The volume per atom, density and formation energy given here for 9 crystals that contain tungsten are results of PBE calculations carried out with VASP 6.6.1. Values of the mean atomic mass derive from the formula rather than from the calculations.

```
crystal   structure  mean atomic mass (u)  volume per atom (Å³)  density (g/cm³)  formation energy (eV/atom)
WMoO6          R-3m                 46.97                 14.01            5.568                       -2.01
KW3O9          P6mm                 56.51                 14.28            6.571                       -2.21
W2Mo3N5       P-6m2                 72.56                 10.28           11.715                       -0.24
Ir3WO8         Cmmm                 74.04                 11.20           10.982                       -1.09
TaAl4W         Cmmm                 78.79                 15.91            8.224                        0.01
ScVW           Imma                 93.25                 17.71            8.742                        0.11
WSiGe            Pm                 94.85                 14.56           10.820                       -0.10
Nb2W3Mo        P3m1                138.88                 16.63           13.870                       -0.07
ZrHfW3Mo        R3m                152.86                 18.48           13.734                       -0.16
```

Where the mean atomic mass is higher, the volume per atom is usually larger too. This does not hold for W2Mo3N5 and WMoO6. The mean atomic mass of W2Mo3N5 is higher, 72.56 u against 46.97 u, while its volume per atom is smaller, 10.28 Å³ against 14.01 Å³. Averaged over the 3 crystals that contain oxygen, the volume per atom is 13.16 Å³. Over the other crystals it is 15.60 Å³. ZrHfW3Mo has the largest volume per atom of the table, 18.48 Å³, and W2Mo3N5 the smallest, 10.28 Å³. It should be kept in mind that volumes calculated with PBE are usually slightly above measured values. The densities are therefore slightly too low.